The table below lists the surface energy and mean nearest-neighbour distance of 10 films that contain strontium, as calculated with PET-OMat-S+D3(BJ) in UPET.

```
crystal,crystal structure,film,surface energy (J/m²),mean nearest-neighbour distance (Å)
SrSiN2(010),P2_1/c,10.9 Å,1.8,1.91
Sr2HfO4(010),Pbam,5.2 Å,1.4,2.15
Sr2TiSnO6(100),I4/m,11.2 Å,1.3,2.06
SrSb2O6(11-20),P-31m,5.4 Å,1.2,1.99
SrZnO2(001),Pnma,11.3 Å,1.2,2.07
BaSrO2(11-20),R-3m,9.6 Å,1.2,2.52
Sr3P2(10-10),P-3m1,4.4 Å,1.1,2.93
SrAgAs(11-20),P6_3/mmc,8.9 Å,1.1,2.76
K5Sr2As3(100),I4/mmm,8.1 Å,0.5,3.26
SrAlGaSe4(101),P4/nbm,4.8 Å,0.4,2.50
```

As a rule, though with some exceptions, the crystals with a higher surface energy are those with a smaller mean nearest-neighbour distance. One departure concerns Sr2HfO4(010) and SrSb2O6(11-20). With a surface energy of 1.4 J/m², Sr2HfO4(010) exceeds SrSb2O6(11-20) (1.2 J/m²), while its mean nearest-neighbour distance, at 2.15 Å, is larger than that of SrSb2O6(11-20), at 1.99 Å. The mean nearest-neighbour distance is largest for K5Sr2As3(100), at 3.26 Å, and smallest for SrSiN2(010), at 1.91 Å.